**Computed formation energy and mean nearest-neighbour distance of crystals of space group Cm**

I ran PBE+D3(BJ) calculations in VASP for 10 crystals of space group Cm, and the table gives the formation energy and mean nearest-neighbour distance that came out of them. The column for mean atomic mass needs no calculation. It follows from the formula of each crystal.

```
crystal,mean atomic mass (u),formation energy (eV/atom),mean nearest-neighbour distance (Å)
HfNbSn2Te8,127.47,-0.339,2.849
GaInSb2Te2Se4,99.91,-0.286,2.797
In3Sb3Te4SeS4,95.16,-0.331,2.744
Hf4TeSe3S4,100.56,-1.442,2.586
Ta2PdTe2S4,94.64,-0.730,2.488
Mo3Se5S,79.42,-0.732,2.470
Ta2PdTeSeS4,89.24,-0.794,2.465
V2SbAsS6,49.09,-0.483,2.392
VWS4,60.50,-0.961,2.354
InB3P2N2,29.65,-0.131,1.677
```

On the whole, the mean nearest-neighbour distance is larger where the mean atomic mass is higher, though not in every case. The tendency does not hold for Hf4TeSe3S4 and GaInSb2Te2Se4. The mean atomic mass of Hf4TeSe3S4 is 100.56 u and that of GaInSb2Te2Se4 is 99.91 u, but the mean nearest-neighbour distance of Hf4TeSe3S4, 2.586 Å, is smaller than the 2.797 Å of GaInSb2Te2Se4.